**Computed maximum atomic spin moment, Fermi velocity, density and degree of spin polarisation near the Fermi level for a set of crystals that contain erbium**

In the table, 11 crystals that contain erbium are listed together with their maximum atomic spin moment, Fermi velocity, density and degree of spin polarisation near the Fermi level, obtained from PBE calculations performed in VASP.

| crystal | max. spin moment of an atom (μB) | mean Fermi velocity (×10⁵ m/s) | density (g/cm³) | degree of spin polarisation (%) |
|---|---|---|---|---|
| ErAlAu (half-Heusler) | 2.552 | 1.417 | 8.95 | 43.10 |
| ErLu (WC type) | 2.399 | 0.933 | 9.15 | 67.31 |
| ErZn (CsCl type) | 2.458 | 1.302 | 8.40 | 72.57 |
| ErPtBi (half-Heusler) | 2.607 | 1.132 | 12.18 | 80.94 |
| ErAuSn (half-Heusler) | 2.566 | 1.070 | 10.31 | 81.40 |
| ErS (zinc blende) | 2.324 | 0.462 | 5.50 | 83.21 |
| ErS (P6_3/mmc) | 2.245 | 0.659 | 6.13 | 86.70 |
| ErSb (rock salt) | 2.557 | 0.791 | 7.88 | 88.36 |
| ErS (NiAs type) | 2.372 | 0.682 | 7.41 | 89.36 |
| ErH2 (fluorite) | 2.479 | 0.503 | 7.86 | 90.20 |
| ErS (rock salt) | 2.311 | 0.606 | 7.66 | 94.40 |

The densities range from 5.50 g/cm³ for ErS (zinc blende) to 12.18 g/cm³ for ErPtBi. A broad positive relation between maximum atomic spin moment and density is observed: a larger maximum atomic spin moment mostly goes with a higher density. This does not hold for ErSb compared with ErLu. With a larger maximum atomic spin moment, 2.557 μB versus 2.399 μB, ErSb nonetheless has a lower density, 7.88 g/cm³ versus 9.15 g/cm³.